**Maximum shift of a host atom and outward shift of the neighbours for a set of point defects in crystals that contain tellurium**

Each row gives one of 15 point defects in crystals that contain tellurium. The columns hold the maximum shift of a host atom and outward shift of the neighbours, as calculated with rVV10 in the unnamed code.

```json
[
  {"crystal": "In8TeSe6S", "crystal structure": "P3m1", "defect": "In vacancy (site 4 of 8), cell of 47 atoms", "max. shift of a host atom (Å)": 2.053, "mean outward shift of neighbours (Å)": -0.8},
  {"crystal": "VSnTe4", "crystal structure": "P2/m", "defect": "V vacancy, cell of 23 atoms", "max. shift of a host atom (Å)": 0.630, "mean outward shift of neighbours (Å)": -0.1},
  {"crystal": "MnBi2Te2Se2", "crystal structure": "Cm", "defect": "Mn-on-Bi antisite (site 2 of 2), cell of 28 atoms", "max. shift of a host atom (Å)": 0.591, "mean outward shift of neighbours (Å)": -0.1},
  {"crystal": "ReMo3Te8", "crystal structure": "Pmm2", "defect": "Mo vacancy (site 3 of 3), cell of 23 atoms", "max. shift of a host atom (Å)": 0.149, "mean outward shift of neighbours (Å)": -0.1},
  {"crystal": "GeSb2Te2S2", "crystal structure": "R3m", "defect": "S vacancy (6-fold site), cell of 27 atoms", "max. shift of a host atom (Å)": 0.291, "mean outward shift of neighbours (Å)": -0.1},
  {"crystal": "WMoTe2Se2", "crystal structure": "P-6m2", "defect": "Se vacancy, cell of 23 atoms", "max. shift of a host atom (Å)": 0.079, "mean outward shift of neighbours (Å)": -0.1},
  {"crystal": "Ge3Bi2Te6", "crystal structure": "R3m", "defect": "Ge vacancy (site 2 of 3), cell of 32 atoms", "max. shift of a host atom (Å)": 0.199, "mean outward shift of neighbours (Å)": 0.0},
  {"crystal": "Ta2MoTe2Se4", "crystal structure": "P3m1", "defect": "Ta vacancy (site 1 of 2), cell of 35 atoms", "max. shift of a host atom (Å)": 0.113, "mean outward shift of neighbours (Å)": 0.0},
  {"crystal": "Zr3Te2Se4", "crystal structure": "P3m1", "defect": "Te vacancy (site 1 of 2), cell of 35 atoms", "max. shift of a host atom (Å)": 0.076, "mean outward shift of neighbours (Å)": 0.1},
  {"crystal": "YGeSbTe4", "crystal structure": "–", "defect": "Sb-on-Y antisite, sheet, cell of 28 atoms", "max. shift of a host atom (Å)": 0.332, "mean outward shift of neighbours (Å)": 0.1},
  {"crystal": "Ge3SnTeSe3", "crystal structure": "Pm", "defect": "Ge vacancy (next to 2 Se and 1 Te), cell of 31 atoms", "max. shift of a host atom (Å)": 0.308, "mean outward shift of neighbours (Å)": 0.1},
  {"crystal": "Ta2W2TeS7", "crystal structure": "P3m1", "defect": "Te-on-S antisite (site 3 of 7), cell of 36 atoms", "max. shift of a host atom (Å)": 0.158, "mean outward shift of neighbours (Å)": 0.1},
  {"crystal": "GaGe2SbTe5", "crystal structure": "P3m1", "defect": "Sb-on-Te antisite (next to 3 Ga), cell of 36 atoms", "max. shift of a host atom (Å)": 0.396, "mean outward shift of neighbours (Å)": 0.1},
  {"crystal": "Zr3TiTe7Se", "crystal structure": "P3m1", "defect": "Te vacancy (site 4 of 7), cell of 35 atoms", "max. shift of a host atom (Å)": 0.312, "mean outward shift of neighbours (Å)": 0.3},
  {"crystal": "WMo3Te8", "crystal structure": "P-6m2", "defect": "Te vacancy (site 4 of 4), cell of 35 atoms", "max. shift of a host atom (Å)": 1.773, "mean outward shift of neighbours (Å)": 0.5}
]
```

The maximum shift of a host atom ranges from 0.076 Å for the Te vacancy in Zr3Te2Se4 to 2.053 Å for the In vacancy in In8TeSe6S. The outward shift of the neighbours and the maximum shift of a host atom show no clear relation in this table.